**Elastic constant C33 and minimum optical phonon frequency of crystals of four elements**

Below are 12 crystals of four elements with their elastic constant C33 and minimum optical phonon frequency, all computed at the PET-OMat-S level using UPET 0.3.1.

| crystal | C33 (GPa) | min. optical phonon at Γ (cm⁻¹) |
|---|---|---|
| VMoSi2C4 (P3m1) | 397.57 | 101 |
| Zr2Hf2NbN5 (R-3m) | 374.36 | 80 |
| TiTa2Nb2N5 (R3m) | 336.04 | 72 |
| TiNbAl2Co4 (P4/mmm) | 319.61 | 166 |
| Ti4ZnGaC2 (P-6m2) | 212.28 | 77 |
| Al7Co2Cu3Ru2 (P4mm) | 204.45 | 60 |
| LaFe2BiO6 (R-3) | 172.41 | 57 |
| Cu6Te2SeS3 (P3m1) | 110.89 | 24 |
| SrZrPd2As2 (R3m) | 89.28 | 44 |
| FeAgC2O6 (R-3) | 86.95 | 94 |
| KLaSn2Se6 (P4/mmm) | 75.06 | -53 |
| Mg2HgSe2S (I-4m2) | 54.84 | 35 |

On the whole, entries whose minimum optical phonon frequency is higher also show a higher elastic constant C33. Despite a minimum optical phonon frequency of 94 cm⁻¹, higher than the 60 cm⁻¹ of Al7Co2Cu3Ru2, FeAgC2O6 has an elastic constant C33 of 86.95 GPa, which is lower than the 204.45 GPa of Al7Co2Cu3Ru2. Here too the tendency fails, for TiNbAl2Co4 and Zr2Hf2NbN5. TiNbAl2Co4 has the higher minimum optical phonon frequency (166 cm⁻¹ against 80 cm⁻¹), and still its elastic constant C33 is lower (319.61 GPa against 374.36 GPa for Zr2Hf2NbN5). In this set, the minimum optical phonon frequency is highest for TiNbAl2Co4 (166 cm⁻¹) and lowest for KLaSn2Se6 (-53 cm⁻¹). Negative entries in the phonon table stand for imaginary frequencies, so the structure is not stable in this form. Not all of these crystals are necessarily possible to make, since some exist only on paper, and calculations of this kind cannot decide this.